# Films that contain oxygen: ionisation energy, minimum direct gap and electron affinity

Using rVV10 in VASP 6.6.1, we calculated the ionisation energy, minimum direct gap and electron affinity of 6 films that contain oxygen, and the results are listed below. Structure relaxation was done separately, with r2SCAN, ahead of the calculations reported here.

```
crystal         crystal structure    film  ionisation energy (eV)  minimum direct gap (eV)  electron affinity (eV)
SrSO3(010)                 P2_1/m  10.5 Å                   5.936                     4.06                     1.9
ThGeO4(110)              I4_1/amd  12.8 Å                   7.165                     3.37                     3.8
HfTiO4(010)              P2_12_12  10.1 Å                   6.866                     2.78                     4.1
LiInO2(110)              I4_1/amd   9.2 Å                   5.605                     1.53                     4.1
In2O3(0001)                  R-3c   9.7 Å                   6.468                     1.32                     5.1
Ba2SnPbO6(100)               I4/m   8.9 Å                   6.007                     0.58                     5.6
```

In this table, minimum direct gap and ionisation energy show no clear relation to each other. At the top end of the ionisation energy range sits ThGeO4(110) with 7.165 eV, and at the bottom end sits LiInO2(110) with 5.605 eV.